This table holds mean nearest-neighbour distance, band gap and density for 9 crystals with the fluorite structure. The values come from r2SCAN+D3(BJ) calculations run in VASP.

```
crystal  mean nearest-neighbour distance (Å)  band gap (eV)  density (g/cm³)
BeCl2                                   2.58            2.5             2.52
HgCl2                                   2.85            0.3             6.32
LuH2                                    2.16            0.0             9.49
CaH2                                    2.33            0.5             1.79
SrH2                                    2.52            1.2             3.01
AuSb2                                   2.94            0.0             9.33
MoO2                                    2.13            1.3             7.14
CuN2                                    2.05            0.0             5.72
ZrSe2                                   2.84            0.0             5.89
```

We see no clear relation between the band gap and the mean nearest-neighbour distance here. No crystal here exceeds the mean nearest-neighbour distance of AuSb2, which is 2.94 Å, and none falls below that of CuN2, which is 2.05 Å.